Point defects in crystals that contain aluminium: outward shift of the neighbours, density of states near the Fermi level and defect formation energy

Calculated values of outward shift of the neighbours, density of states near the Fermi level and defect formation energy are tabulated for 12 point defects in crystals that contain aluminium. The method is PBE and the program VASP.

| crystal | crystal structure | defect | mean outward shift of neighbours (Å) | DOS within 0.4 eV of the Fermi level (states/eV per atom) | defect formation energy (eV) |
|---|---|---|---|---|---|
| Ti4AlMo2Sn | R-3m | Ti-on-Sn antisite, cell of 32 atoms | -0.076 | 0.85 | 1.18 |
| AlInSbP | R3m | Al-on-Sb antisite, cell of 28 atoms | -0.065 | 0.33 | 0.08 |
| Al5Co | P2/m | Al vacancy (next to 8 Al and 4 Co), +2% biaxial strain in the (001) plane, cell of 23 atoms | -0.046 | 0.47 | 0.46 |
| TaAl | P4/mmm | Ta vacancy, cell of 31 atoms | -0.029 | 0.49 | 1.67 |
| Ti4Al7Pt | Pmmm | Al vacancy (site 3 of 5), cell of 23 atoms | -0.023 | 0.66 | 2.36 |
| Al2Cu | CdI2 type | Cu vacancy, cell of 26 atoms | -0.011 | 0.29 | 0.81 |
| TaNbAl6 | C2/m | Nb-on-Al antisite (next to 8 Al, 3 Nb and 1 Ta), cell of 24 atoms | -0.003 | 0.34 | 1.74 |
| AlMo3 | Pm-3n | Al-on-Mo antisite, cell of 32 atoms | 0.001 | 0.52 | 0.53 |
| Hf2AlW2C3 | P-3m1 | Al vacancy, cell of 47 atoms | 0.019 | 0.36 | 2.53 |
| HfNbAlC | P-3m1 | Hf vacancy, cell of 31 atoms | 0.086 | 0.49 | 5.66 |
| Zr4AlGaC2 | P-6m2 | Zr vacancy (site 2 of 2), cell of 31 atoms | 0.140 | 0.51 | 5.53 |
| Sc3AlC | Pm-3m | Al-on-C antisite, cell of 40 atoms | 0.178 | 0.50 | 6.19 |

The extremes of outward shift of the neighbours are the Al-on-C antisite in Sc3AlC with 0.178 Å and the Ti-on-Sn antisite in Ti4AlMo2Sn with -0.076 Å. Where the defect formation energy is higher, the outward shift of the neighbours is mostly larger too.

The Ta vacancy in TaAl and the Al-on-Mo antisite in AlMo3 go against this: the Ta vacancy in TaAl has the higher defect formation energy (1.67 eV against 0.53 eV), yet its outward shift of the neighbours is smaller (-0.029 Å against 0.001 Å). Splitting the table, the 4 crystals that contain carbon average 0.106 Å in outward shift of the neighbours, while the others average -0.032 Å.

All defects are taken as neutral, with energies referred to the pure elements for the atoms exchanged.